### Crystals that contain magnesium: band gaps

This page collects 6 crystals that contain magnesium together with their band gaps, which we calculated with r2SCAN using VASP 6.6.1. The geometries were taken from an earlier relaxation with PBEsol. Note on the columns: the mean atomic mass follows from the formula alone and does not depend on the calculations.

| crystal | structure | mean atomic mass (u) | band gap (eV) |
|---|---|---|---|
| Cs2Mg2I3BrCl2 | Pm | 85 | 4.5 |
| MgI2 | P6_3/mmc | 93 | 1.8 |
| MgHg2Te2Se | Imm2 | 127 | 0.4 |
| Mg5Co9P7 | P-6 | 41 | 0.0 |
| Mg3Sc | Cu3Au type | 29 | 0.0 |
| MgCuSn | half-Heusler | 69 | 0.0 |

Crystals with a larger band gap mostly have a higher mean atomic mass as well, although the trend is not strict. The tendency does not hold for Cs2Mg2I3BrCl2 and MgHg2Te2Se. Although the band gap of Cs2Mg2I3BrCl2 is larger (4.5 eV against 0.4 eV), its mean atomic mass is lower than that of MgHg2Te2Se (85 u against 127 u).